**Progress table: density, lattice parameter a and Fermi velocity of crystals with the bcc structure**

This report covers 12 crystals with the bcc structure. For each of them I calculated the density, lattice parameter a and Fermi velocity with r2SCAN+SOC in the unnamed code, and the table gives the values.

| crystal | density (g/cm³) | a (Å) | mean Fermi velocity (×10⁵ m/s) |
|---|---|---|---|
| K | 0.9 | 5.34 | 9.14 |
| Na | 1.0 | 4.22 | 11.21 |
| Rb | 1.5 | 5.74 | 8.24 |
| Cs | 1.8 | 6.26 | 6.15 |
| Ra | 5.2 | 5.25 | 3.60 |
| Zr | 6.6 | 3.58 | 4.09 |
| In | 7.2 | 3.75 | 15.86 |
| Sb | 7.5 | 3.78 | 14.34 |
| Nb | 8.6 | 3.30 | 5.83 |
| Mo | 10.2 | 3.15 | 8.17 |
| Ta | 16.7 | 3.30 | 5.91 |
| W | 19.2 | 3.17 | 8.09 |

I find the highest density for W, at 19.2 g/cm³, and the lowest density for K, at 0.9 g/cm³. I see a general tendency for a higher density to go with a smaller lattice parameter a. The trend does not hold for Cs and K. Although the density of Cs is higher (1.8 g/cm³ compared with 0.9 g/cm³), its lattice parameter a of 6.26 Å is larger than the 5.34 Å of K.